Calculated values of surface energy and mean nearest-neighbour distance across films with (010) faces

Each row of the table corresponds to one of 7 films with (010) faces and gives its surface energy and mean nearest-neighbour distance. The values were calculated with r2SCAN using the unnamed code.

```
crystal        crystal structure    film  surface energy (J/m²)  mean nearest-neighbour distance (Å)
Pb3Se2S(010)                Immm  12.1 Å                   0.19                                 2.81
AuPdSn8(010)                C222   5.8 Å                   0.32                                 2.77
MoAs2(010)                  C2/m   9.8 Å                   1.47                                 2.54
AlGaInP3(010)               Imm2   7.9 Å                   0.86                                 2.37
ZrTi2N3(010)                Immm   8.8 Å                   1.50                                 2.09
ZrGeO4(010)                 Cmmm  10.0 Å                   1.39                                 1.94
CN(010)                     Pnnm  10.6 Å                   2.25                                 1.41
```

Among the crystals listed, the largest mean nearest-neighbour distance belongs to Pb3Se2S(010) (2.81 Å) and the smallest mean nearest-neighbour distance to CN(010) (1.41 Å). The surface energies and mean nearest-neighbour distances in the table broadly move in opposite directions, so that a crystal with a higher surface energy usually has a smaller mean nearest-neighbour distance. An example that runs the other way is MoAs2(010), whose surface energy of 1.47 J/m² is higher than the 0.86 J/m² of AlGaInP3(010), while its mean nearest-neighbour distance, 2.54 Å, is larger than the 2.37 Å found for AlGaInP3(010).